### Bulk modulus, formation energy and density of crystals of space group Pmmm that contain copper

What follows are the calculated bulk modulus, formation energy and density of 9 crystals of space group Pmmm that contain copper. The method was PET-OMat-S, and the program was UPET 0.3.1. Unlike the other columns, the mean atomic mass is not a calculated value. It is read off the formula.

| crystal | bulk modulus (GPa) | formation energy (eV/atom) | density (g/cm³) | mean atomic mass (u) |
|---|---|---|---|---|
| AlCuRh | 123.67 | -0.3087 | 6.601 | 64.48 |
| AlCuIr | 146.79 | -0.2884 | 9.474 | 94.25 |
| Al4NiCu2Ag | 118.22 | -0.2376 | 6.056 | 50.20 |
| Cu5Pt | 155.57 | -0.0638 | 11.311 | 85.47 |
| Ti6NbCu4Mo | 125.90 | -0.0632 | 6.594 | 60.85 |
| Al3GaCu2 | 81.74 | -0.0183 | 4.683 | 46.29 |
| Mn2CuIr | 173.44 | 0.0016 | 11.820 | 91.41 |
| CoCu7 | 149.21 | 0.0635 | 8.954 | 62.97 |
| TiCu2Mo | 157.86 | 0.0749 | 8.074 | 67.73 |

At the top of the bulk modulus scale sits Mn2CuIr, with 173.44 GPa. At the bottom sits Al3GaCu2, with 81.74 GPa. The bulk modulus and the density mostly move together. A higher bulk modulus usually comes with a higher density. TiCu2Mo and AlCuIr break the pattern. The bulk modulus of TiCu2Mo, 157.86 GPa, is higher than the 146.79 GPa of AlCuIr. Even so, its density is lower: 8.074 g/cm³ against 9.474 g/cm³. The bulk modulus of Cu5Pt is 155.57 GPa, and that of TiCu2Mo is 157.86 GPa. These are nearly the same. The density, 11.311 g/cm³ against 8.074 g/cm³, is clearly not. On average, the bulk modulus is 117.60 GPa for the 4 crystals that contain aluminium. For the rest, it is 152.40 GPa.